### Computed bulk modulus and lattice parameter b for crystals of space group P2_1/m that contain palladium

I ran SevenNet-l3i5 calculations in SevenNet 0.13.0 for 6 crystals of space group P2_1/m that contain palladium, and the table below gives the bulk modulus and lattice parameter b that came out of them.

```json
[
  {"crystal": "In2NiPd", "bulk modulus (GPa)": 103.3, "b (Å)": 4.327},
  {"crystal": "Ni3Pd", "bulk modulus (GPa)": 183.1, "b (Å)": 3.658},
  {"crystal": "VCo2PdSi2", "bulk modulus (GPa)": 190.0, "b (Å)": 3.588},
  {"crystal": "PdPtSi2", "bulk modulus (GPa)": 146.5, "b (Å)": 3.557},
  {"crystal": "PdIrSi2", "bulk modulus (GPa)": 157.3, "b (Å)": 3.465},
  {"crystal": "NiPdSi2", "bulk modulus (GPa)": 156.3, "b (Å)": 3.424}
]
```

In2NiPd comes out with the largest lattice parameter b in the table (4.327 Å), and NiPdSi2 with the smallest lattice parameter b (3.424 Å). The bulk modulus and the lattice parameter b do not seem to be connected in any obvious way here.